# Calculated values of band gap and effective electron mass: crystals of four elements

This entry collects band gap and effective electron mass for 8 crystals of four elements. The values come from RPBE calculations carried out in ABINIT. Before these calculations, the structures had been relaxed using PBE.

| crystal | structure | band gap (eV) | electron mass (mₑ) |
|---|---|---|---|
| Be2InN2Cl | P-6m2 | 0.90 | 0.273 |
| Mg2HfTiO6 | Fm-3m | 1.34 | 0.293 |
| ScTaPb2O6 | Fm-3m | 2.75 | 0.294 |
| TaPb2BiO6 | Fm-3m | 0.87 | 0.352 |
| BaSrZr2O6 | Fm-3m | 3.30 | 0.521 |
| Be2GaN2Cl | P-6m2 | 0.95 | 0.689 |
| LuBe2N2Cl | P-6m2 | 1.04 | 0.923 |
| YBe2N2Cl | P-6m2 | 1.18 | 1.083 |

The effective electron mass ranges from 0.273 mₑ for Be2InN2Cl to 1.083 mₑ for YBe2N2Cl. Within this set, the effective electron mass and the band gap vary largely independently of each other.